**Calculated band gap and effective electron mass of crystals that contain scandium**

I used FLEUR MaX-R8.1 with PBE to calculate the band gap and effective electron mass of 9 crystals that contain scandium, and the table lists the results.

```
crystal	structure	band gap (eV)	electron mass (mₑ)
LaScO3	P3m1	3.48	1.0
ScTaPd2Pb2	R3m	0.41	0.7
ScBiO3	P3m1	1.31	0.3
YSc6InN8	C2/m	0.44	0.3
YSc6InN8	Cmmm	0.46	0.3
ScAl2InN4	Pm	2.12	0.3
YScIn2N4	Pmm2	1.30	0.2
Sc2In3N5	R-3m	1.29	0.2
YScInN3	Cmmm	0.63	0.1
```

Among these crystals, the band gap reaches its maximum of 3.48 eV for LaScO3 and its minimum of 0.41 eV for ScTaPd2Pb2. In this table, the band gap and the effective electron mass show no clear relation to each other.